# Results for crystals that contain silver: formation energies

The formation energies in this table rest on calculations with HSE06 in VASP and cover 7 crystals that contain silver. The calculations do not produce the mean atomic mass. The formula alone determines it.

| crystal | mean atomic mass (u) | formation energy (eV/atom) |
|---|---|---|
| InAgTeSe (Pc) | 107 | -0.47 |
| In2CuAgTe2Se2 (C2) | 102 | -0.48 |
| AlIn3Ag4Se8 (C2) | 90 | -0.61 |
| InCoAgSe3 (Cm) | 86 | -0.62 |
| ZnGaAgSe3 (Cm) | 80 | -0.66 |
| ScAgSeS (R3m) | 66 | -1.32 |
| Mg2AlAgS4 (Ama2) | 39 | -1.19 |

- Crystals with a higher formation energy tend to have a higher mean atomic mass as well, though not in every case.
- Against the trend, the mean atomic mass of Mg2AlAgS4 is lower than that of ScAgSeS, 39 u against 66 u, although its formation energy is higher, -1.19 eV/atom against -1.32 eV/atom.
- The 4 crystals that contain indium have a mean formation energy of -0.54 eV/atom, the others a mean of -1.06 eV/atom.
- The table places InAgTeSe at the top in formation energy with -0.47 eV/atom and ScAgSeS at the bottom with -1.32 eV/atom.